Computed density of states near the Fermi level, formation energy and density of crystals that contain aluminium

For 14 crystals that contain aluminium, density of states near the Fermi level, formation energy and density were calculated with optB88-vdW in VASP 6.6.1. The table sums up what came out.

```
crystal	structure	DOS within 0.2 eV of the Fermi level (states/eV per atom)	formation energy (eV/atom)	density (g/cm³)
AlWMo	I4mm	0.79	-0.07	10.8
NbAlRu2	Heusler	0.07	-0.65	9.0
HfAlC2	R-3m	0.54	-0.26	8.4
Al2Pt	antifluorite	0.40	-0.96	7.9
LiAl2Ir	Heusler	0.39	-0.78	7.6
MnAlMo	I4mm	0.49	-0.23	7.3
AlNi2	I4/mmm	0.63	-0.46	6.9
CrAlMo	I4mm	0.88	-0.11	6.8
Al2CuRh	Heusler	0.36	-0.61	6.8
Al3Rh	Cu3Au type	0.33	-0.48	5.3
CaAl2Ge2	P-3m1	0.10	-0.49	3.7
Al2B2SbN3	P-6m2	0.50	1.91	3.4
CaAl2Ga2	P-3m1	0.45	-0.27	3.4
CaAl2Si2	P-3m1	0.12	-0.38	2.4
```

Al2B2SbN3 comes out on top for formation energy with 1.91 eV/atom, while Al2Pt sits at the bottom with -0.96 eV/atom. In most cases a higher formation energy goes along with a higher density of states near the Fermi level. CaAl2Ge2 goes against this: its formation energy is higher than that of Al2Pt (-0.49 eV/atom against -0.96 eV/atom), yet its density of states near the Fermi level is lower (0.10 states/eV per atom against 0.40 states/eV per atom).